Calculated band gaps of crystals of space group R3 that contain oxygen

The following table contains band gaps for 13 crystals of space group R3 that contain oxygen. The values were calculated with VASP 6.6.1 at the r2SCAN level. Structural relaxation was carried out in advance with PBEsol. The mean atomic mass given in the table is derived from the formula, not from the calculations.

```
crystal    mean atomic mass (u)  band gap (eV)
MgZnGe2O6                    33          3.661
TiFe2BiO6                    46          0.000
Zn2SiSnO6                    37          3.038
LiHf2BiO6                    67          3.481
TiAlBi2O6                    59          0.000
Fe2RuBiO6                    52          0.000
LiTi2BiO6                    41          2.974
LuAl3O6                      35          6.079
Mg2TiGeO6                    27          3.774
Y3GaO6                       43          4.946
MgZnSi2O6                    24          5.375
LiZr2BiO6                    49          3.506
FeRuSb2O6                    50          0.000
```

The band gap does not follow a single direction down the group in the series LiTi2BiO6 2.974 eV, LiZr2BiO6 3.506 eV, LiHf2BiO6 3.481 eV, where all other elements are kept the same. Where the band gap is larger, the mean atomic mass is, as a rule, lower. An exception is formed by LiHf2BiO6 and TiFe2BiO6: the band gap of LiHf2BiO6 (3.481 eV) is larger than that of TiFe2BiO6 (0.000 eV), yet its mean atomic mass (67 u) is higher than that of TiFe2BiO6 (46 u). For the 3 crystals that contain iron, the band gap averages 0.000 eV, whereas the remaining crystals average 3.683 eV. The mean atomic mass is 67 u for LiHf2BiO6 and 49 u for LiZr2BiO6, a clear difference, even though the band gap is almost the same (3.481 eV and 3.506 eV).